We ran r2SCAN calculations in the unnamed plane-wave code for 9 crystals that contain oxygen, and the table shows the resulting band gap and volume per atom. No calculation was needed for the mean atomic mass, because it is set by the formula of each crystal.

| crystal | band gap (eV) | volume per atom (Å³) | mean atomic mass (u) |
|---|---|---|---|
| ScGa2InO6 (Imm2) | 3.0 | 11.27 | 39.5 |
| BaSrTi2O6 (P4mm) | 2.3 | 12.45 | 41.7 |
| AgBiO2 (C2/c) | 1.7 | 15.69 | 87.2 |
| WMoO6 (P42_12) | 0.8 | 13.57 | 47.0 |
| SrTiGa2O6 (P4/mmm) | 0.5 | 10.77 | 37.1 |
| Ba3AlO5 (I4/mcm) | 0.0 | 16.91 | 57.7 |
| Sr3Ca3Nb2O8 (Fmmm) | 0.0 | 13.95 | 43.6 |
| LaMg2TaO6 (P4/mmm) | 0.0 | 15.44 | 46.4 |
| BaSrTiNbO6 (P4/nmm) | 0.0 | 12.95 | 46.2 |

Of all entries, SrTiGa2O6 has the smallest volume per atom and Ba3AlO5 the largest, at 10.77 Å³ and 16.91 Å³ respectively. Looking at volume per atom and mean atomic mass side by side, most crystals with a larger volume per atom also show a higher mean atomic mass.

The trend does not hold for Ba3AlO5 and AgBiO2. Ba3AlO5 has a larger volume per atom than AgBiO2 (16.91 Å³ and 15.69 Å³). Its mean atomic mass of 57.7 u is still lower than the 87.2 u of AgBiO2. Averaged over the 3 crystals that contain titanium, the volume per atom is 12.06 Å³. For the remaining crystals it is 14.47 Å³.